For 11 crystals that contain zirconium we tabulate the mean nearest-neighbour distance, shear modulus and Poisson's ratio. These are computed results, obtained with r2SCAN using VASP.

```
crystal             mean nearest-neighbour distance (Å)  shear modulus (GPa)  Poisson's ratio
Zr2HfAlN (Cmcm)                                   2.383                   99            0.232
SrZrO3 (P4/mbm)                                   2.201                   98            0.243
Zr2CO (P4/mmm)                                    2.316                  139            0.249
BaSrZr2O6 (P4/mmm)                                2.253                   98            0.252
ZrPtSi (Pnma)                                     2.579                  109            0.266
ZrSeO (P4/nmm)                                    2.432                   80            0.274
BaCaZr2O6 (P4/mmm)                                2.237                   86            0.278
ZrO2 (P2_1/c)                                     2.089                   92            0.289
ZrGaCo2 (Heusler)                                 2.609                   81            0.297
ZrPd3 (Cu3Au type)                                2.830                   84            0.306
ZrPN3 (Amm2)                                      1.730                   63            0.338
```

There is a tendency, rather than a strict rule, for a higher Poisson's ratio to accompany a lower shear modulus. One case running against this is ZrPtSi, whose Poisson's ratio (0.266) exceeds that of SrZrO3 (0.243) while its shear modulus (109 GPa) is higher than that of SrZrO3 (98 GPa). The crystals Zr2CO and BaSrZr2O6 have nearly the same Poisson's ratio (0.249 and 0.252) but clearly different shear moduli (139 GPa and 98 GPa). The highest shear modulus in the table belongs to Zr2CO, at 139 GPa, and the lowest to ZrPN3, at 63 GPa.